Debye temperature, bulk modulus, minimum optical phonon frequency and band gap for a set of crystals that contain selenium

I calculated the Debye temperature, bulk modulus, minimum optical phonon frequency and band gap of 11 crystals that contain selenium with r2SCAN in VASP 6.6.1, and the results are in the table below.

| crystal | elastic Debye temperature (K) | bulk modulus (GPa) | min. optical phonon at Γ (cm⁻¹) | band gap (eV) |
|---|---|---|---|---|
| Rh3Si2Se2 (R-3m) | 383 | 133.35 | -96.6 | 0.000 |
| ZrSe (NiAs type) | 391 | 124.33 | 161.6 | 0.000 |
| Rh3Ge2Se2 (R-3m) | 337 | 119.29 | -83.0 | 0.000 |
| Cu3PSe4 (P-43m) | 268 | 71.00 | 49.9 | 0.000 |
| Mg3Be2Se4S (I-4m2) | 332 | 62.75 | 49.3 | 3.386 |
| Sn3SeS2 (P-3m1) | 272 | 56.50 | -63.3 | 0.000 |
| Cd2SeS (P-4m2) | 197 | 56.20 | 47.0 | 1.215 |
| Hg4TeSe3 (Pmm2) | 140 | 47.01 | 14.2 | 0.000 |
| Ca3SiSe (Imma) | 252 | 35.31 | -67.7 | 0.711 |
| Ga2TeSeS (Cc) | 234 | 29.71 | 49.6 | 2.236 |
| CsKCdSe2 (P-4m2) | 144 | 26.19 | 48.7 | 1.247 |

- Of all the crystals here, Rh3Si2Se2 has the highest bulk modulus (133.35 GPa), while CsKCdSe2 has the lowest (26.19 GPa).
- On the whole, the Debye temperature tends to be higher where the bulk modulus is higher.
- Cd2SeS and Ca3SiSe go against this. The bulk modulus of Cd2SeS is higher (56.20 GPa against 35.31 GPa), but its Debye temperature is lower than that of Ca3SiSe (197 K against 252 K).

A negative entry in the phonon frequencies is not an error. It marks an imaginary frequency, which means this form of the structure is not stable.